# Minimum direct gaps for a set of crystals that contain magnesium

The minimum direct gaps listed here for 7 crystals that contain magnesium are calculated values. We obtained them with SCAN in GPAW 26.7.0. All crystal structures were first relaxed with PBE, and the calculations were then done on those structures. No calculation went into the mean atomic mass. It is derived from the formula of each crystal.

| crystal | structure | mean atomic mass (u) | minimum direct gap (eV) |
|---|---|---|---|
| MgZn3Se2S2 | P3m1 | 55.3 | 2.1 |
| MgCdSeS | P3m1 | 61.9 | 1.8 |
| MgHg3S4 | Amm2 | 94.3 | 0.4 |
| MgZn2CdSe4 | P-42m | 72.9 | 1.7 |
| Mg2SeS | P-4m2 | 39.9 | 3.4 |
| SrMg2As2 | P-3m1 | 57.2 | 2.1 |
| MgZnO2 | R-3m | 30.4 | 3.4 |

As a rule, the mean atomic mass is lower where the minimum direct gap is larger. This is a tendency, not a strict law. Not every crystal here is known to be makeable. These calculations cannot show that, and some of the entries exist only on paper.